# Band gaps in a set of crystals of four elements

The band gaps shown for the following 17 crystals of four elements were obtained by calculation, with G0W0@PBEsol as the method and VASP 6.6.1 as the code. The structures used here come from an earlier relaxation with PBEsol. The mean atomic mass is not a result of the calculations. It follows directly from the formula.

| crystal | band gap (eV) | mean atomic mass (u) |
|---|---|---|
| AlGaSbAs (R3m) | 1.1 | 73 |
| Mg2TiGeO6 (R3) | 5.6 | 27 |
| Ba2CaWS6 (I4/m) | 0.9 | 69 |
| RbKTiCl6 (F-43m) | 4.7 | 43 |
| NaGa2AgSe4 (I-4) | 1.9 | 73 |
| HfTiSi2O8 (Imm2) | 4.0 | 34 |
| AlGa2AsP2 (I-4m2) | 2.0 | 51 |
| Hf3TiNi4Si4 (P-43m) | 1.1 | 78 |
| NaCNO (R3m) | 7.6 | 16 |
| Hf2TiSiO8 (I-4m2) | 6.2 | 47 |
| Hf2SiGeO8 (P2/m) | 3.6 | 49 |
| BaSrZr2O6 (R3m) | 4.9 | 50 |
| SiGeN2O (Cm) | 5.8 | 29 |
| Al2In3SbAs4 (Cm) | 0.8 | 82 |
| LaTaSi2O8 (I-4m2) | 4.9 | 42 |
| Al2GaInSe6 (R3) | 0.8 | 71 |
| Y2ScAlO6 (R3) | 6.8 | 35 |

The crystals AlGa2AsP2 and BaSrZr2O6 have nearly the same mean atomic mass (51 u and 50 u), but clearly different values of the band gap: 2.0 eV and 4.9 eV. In most cases, a crystal whose mean atomic mass is higher has a smaller band gap.

Compare Hf2TiSiO8 with HfTiSi2O8: the mean atomic mass is 47 u for Hf2TiSiO8 and 34 u for HfTiSi2O8, so Hf2TiSiO8 has the higher mean atomic mass. Its band gap, however, is larger, 6.2 eV against 4.0 eV. Of the crystals listed, 9 contain oxygen. Their mean band gap is 5.5 eV, compared with 1.7 eV for the others.